Formation energy, effective electron mass and mean nearest-neighbour distance for a set of crystals that contain mercury

Below are the formation energy, effective electron mass and mean nearest-neighbour distance of 9 crystals that contain mercury. All values come from PBE+D3 calculations run in CP2K.

| crystal | formation energy (eV/atom) | electron mass (mₑ) | mean nearest-neighbour distance (Å) |
|---|---|---|---|
| HgPbTe2 (R3m) | -0.102 | 0.259 | 2.911 |
| HgPbSe2 (R3m) | -0.195 | 0.897 | 2.726 |
| Hg3SeS2 (C2) | -0.196 | 0.663 | 2.444 |
| HgPbS2 (R3m) | -0.315 | 0.224 | 2.788 |
| Zn3HgTe4 (P3m1) | -0.335 | 0.052 | 2.681 |
| CdHgI4 (P-4m2) | -0.718 | 0.251 | 2.844 |
| Zn5HgS6 (P3m1) | -0.786 | 0.152 | 2.347 |
| Hg3Bi2S2Cl8 (C2/m) | -0.811 | 1.421 | 2.619 |
| CdHgBr4 (P-4m2) | -0.854 | 0.289 | 2.652 |

In this table there is no clear relation between the mean nearest-neighbour distance and the effective electron mass. We can follow one group of the periodic table in the series HgPbS2 0.224 mₑ, HgPbSe2 0.897 mₑ, HgPbTe2 0.259 mₑ. The effective electron mass shows no steady trend along it. The effective electron mass is largest for Hg3Bi2S2Cl8 (1.421 mₑ) and smallest for Zn3HgTe4 (0.052 mₑ).